Calculations with LDA in FLEUR provided the densities of states near the Fermi level of the 13 crystals that contain ruthenium listed here. All calculations start from structures relaxed with r2SCAN. The mean atomic mass is derived from the composition and does not depend on the calculations.

| crystal | mean atomic mass (u) | DOS within 0.2 eV of the Fermi level (states/eV per atom) |
|---|---|---|
| Al5Ni3CuRu (P4mm) | 47.56 | 0.33 |
| Al3CoNiRu (P3m1) | 49.94 | 0.46 |
| Al3Cu2Ru (P4/mmm) | 51.52 | 0.20 |
| AlRu (CsCl type) | 64.03 | 0.78 |
| RuSi (Pnma) | 64.58 | 0.68 |
| TiAl2Ru3 (P4/mmm) | 67.51 | 0.67 |
| Nb2Ru3MoSi3 (Amm2) | 74.36 | 0.74 |
| NiRuGe4 (R-3m) | 75.05 | 0.50 |
| NiRuGe (P4/nmm) | 77.46 | 1.42 |
| NiRu2 (Immm) | 86.94 | 0.98 |
| Ta2Ru3MoSi3 (Amm2) | 93.92 | 0.69 |
| TiTa2Ru3 (P4/mmm) | 118.83 | 0.92 |
| HfRu3 (Cu3Au type) | 120.42 | 1.17 |

- In this set, Al3Cu2Ru has the lowest density of states near the Fermi level, 0.20 states/eV per atom, and NiRuGe the highest, 1.42 states/eV per atom.
- The mean atomic mass and the density of states near the Fermi level tend to rise together: a higher mean atomic mass usually comes with a higher density of states near the Fermi level.
- NiRuGe4 and AlRu run against this tendency. The mean atomic mass is 75.05 u for NiRuGe4 and 64.03 u for AlRu, but the density of states near the Fermi level of NiRuGe4, 0.50 states/eV per atom, is lower than that of AlRu, 0.78 states/eV per atom.
- A mean density of states near the Fermi level of 0.49 states/eV per atom is found for the 5 crystals that contain aluminium, against 0.89 states/eV per atom for the remaining ones.